### Crystals of space group P3m1: electronic permittivity and longitudinal speed of sound

Using VASP 6.6.1 with PBE, the electronic permittivity and longitudinal speed of sound of 8 crystals of space group P3m1 were calculated, and they are listed in the following table.

| crystal | electronic relative permittivity | longitudinal speed of sound (km/s) |
|---|---|---|
| MgZn2SeS2 | 5.57 | 5.053 |
| ScAlN2 | 5.88 | 8.661 |
| YAlN2 | 6.09 | 6.720 |
| ScInN2 | 6.96 | 6.165 |
| Si7GeC8 | 7.23 | 11.252 |
| ScAlP2 | 8.79 | 6.265 |
| ScAlAs2 | 9.73 | 4.717 |
| TiSiC2 | 12.59 | 8.989 |

Among these crystals, the electronic permittivity is highest for TiSiC2 (12.59) and lowest for MgZn2SeS2 (5.57). For these crystals, knowing the electronic permittivity says little about the longitudinal speed of sound. The series ScAlN2 5.88, ScAlP2 8.79, ScAlAs2 9.73 differs in only one element, taken further down the same group each time, and the electronic permittivity increases throughout.